Overview of minimum direct gap and electron affinity for films that contain tellurium

Below are 9 films that contain tellurium with their minimum direct gap and electron affinity. All values were calculated with PBE in GPAW. I should mention that the crystal structures were relaxed beforehand with r2SCAN, not with the method used here.

| crystal | crystal structure | film | minimum direct gap (eV) | electron affinity (eV) |
|---|---|---|---|---|
| ZnCd2Te3(100) | Imm2 | 4.5 Å | 2.30 | 3.0 |
| MgTe(11-20) | wurtzite | 13.8 Å | 2.58 | 3.3 |
| MgHgTeSe(11-20) | R3m | 4.4 Å | 2.22 | 3.4 |
| MgCd2Te2Se(010) | Cm | 6.7 Å | 1.84 | 3.7 |
| SnPbTeSe(100) | P4/nmm | 8.8 Å | 0.75 | 3.8 |
| HgCdTe2(11-20) | R3m | 7.0 Å | 1.11 | 3.9 |
| ZnCdTeSe(11-20) | R3m | 8.6 Å | 1.50 | 4.0 |
| CdHgTeS(11-20) | P3m1 | 8.7 Å | 1.18 | 4.3 |
| Tl2CdGeTe4(100) | I-42m | 12.5 Å | 0.83 | 4.4 |

Of all the crystals here, MgTe(11-20) has the largest minimum direct gap (2.58 eV) and SnPbTeSe(100) the smallest (0.75 eV). There is a general tendency for the electron affinity to be smaller where the minimum direct gap is larger. There are exceptions, such as CdHgTeS(11-20) compared with SnPbTeSe(100). The minimum direct gap is larger for CdHgTeS(11-20), at 1.18 eV rather than 0.75 eV, and yet the electron affinity is larger, at 4.3 eV rather than 3.8 eV.